The following table gives calculated values of volume per atom, c-axis Drude plasma energy, density of states near the Fermi level and c-axis product of resistivity and mean free path for 12 crystals of space group P-3m1 that contain antimony. All values were obtained with PBEsol in the unnamed plane-wave code.

| crystal | volume per atom (Å³) | c-axis Drude plasma energy (eV) | DOS within 0.2 eV of the Fermi level (states/eV per atom) | c-axis product of resistivity and mean free path (×10⁻¹⁶ Ω m²) |
|---|---|---|---|---|
| SrSn2Sb2 | 32.416 | 1.64 | 0.557 | 65.67 |
| CaSn2Sb2 | 30.898 | 2.03 | 0.581 | 47.15 |
| La3Sb2S | 30.382 | 2.32 | 0.372 | 45.35 |
| LaAl2Sb2 | 26.118 | 3.70 | 0.615 | 21.88 |
| Y3Sb2S | 25.719 | 2.50 | 0.287 | 48.34 |
| Lu3Sb2S | 24.058 | 2.59 | 0.261 | 46.35 |
| SrCu2Sb2 | 23.838 | 3.80 | 0.437 | 21.69 |
| Zn2CdSb2 | 23.328 | 4.35 | 0.262 | 24.20 |
| CaCu2Sb2 | 22.197 | 4.32 | 0.357 | 19.30 |
| Sc3Sb2S | 21.765 | 2.23 | 0.349 | 49.68 |
| Ag2AuSb | 19.206 | 6.84 | 0.326 | 12.08 |
| Ag3Sb | 19.113 | 7.17 | 0.311 | 11.75 |

In general, the c-axis Drude plasma energy decreases as the volume per atom increases, although the correspondence is not strict. LaAl2Sb2 departs from this tendency. Its volume per atom is larger than that of Sc3Sb2S (26.118 Å³ against 21.765 Å³), yet its c-axis Drude plasma energy is higher (3.70 eV against 2.23 eV). In the series Sc3Sb2S 21.765 Å³, Y3Sb2S 25.719 Å³, La3Sb2S 30.382 Å³, a single element is replaced by the next one down its group, and the volume per atom rises at each step. Within this set, the largest volume per atom belongs to SrSn2Sb2 (32.416 Å³), while the smallest volume per atom is found for Ag3Sb (19.113 Å³).